## Mean nearest-neighbour distance and density for a set of crystals of four elements

We calculated the mean nearest-neighbour distance and density of 15 crystals of four elements with MACE-MPA-0+D3(BJ), using MACE 0.3.16. The results are given in the table. Unlike the other columns, the mean atomic mass comes from the formula, not from the calculations.

| crystal | structure | mean nearest-neighbour distance (Å) | density (g/cm³) | mean atomic mass (u) |
|---|---|---|---|---|
| Al2GaBN4 | Amm2 | 1.67 | 3.08 | 23.82 |
| MgAlInO4 | R3m | 1.95 | 4.83 | 32.87 |
| Sc2AlInN4 | P2/m | 2.17 | 5.54 | 35.97 |
| BaSrTi2O6 | P4mm | 2.09 | 5.53 | 41.67 |
| Zr2GeSnO8 | I-42m | 1.96 | 6.26 | 41.81 |
| Sr2CaZr2O7 | I4mm | 2.18 | 4.74 | 42.48 |
| Al2In2PN3 | Cm | 2.02 | 4.96 | 44.57 |
| HfTiSn2O8 | Imm2 | 2.01 | 6.83 | 49.31 |
| BaSrZr2O6 | Fm-3m | 2.28 | 5.62 | 50.34 |
| NaZr2BiO6 | P4mm | 2.12 | 5.75 | 51.04 |
| Y7ScIn4N12 | I4/mmm | 2.37 | 6.53 | 53.94 |
| ZnAl4As4Se | R3m | 2.44 | 4.03 | 55.20 |
| Ba2LaTaO6 | C2/m | 2.19 | 7.03 | 69.05 |
| In4Sb2AsP | P3m1 | 2.68 | 5.44 | 101.09 |
| Bi5SbTe2S7 | Cm | 2.79 | 6.62 | 109.75 |

- The mean nearest-neighbour distance is largest for Bi5SbTe2S7 and smallest for Al2GaBN4.
- Where the mean atomic mass is higher, the mean nearest-neighbour distance is usually larger too.
- An exception is HfTiSn2O8. Its mean atomic mass is higher than that of Sc2AlInN4 (49.31 u against 35.97 u), but its mean nearest-neighbour distance is smaller: 2.01 Å against 2.17 Å.

Some of these crystals exist only on paper. The calculations do not show whether all of them can be made.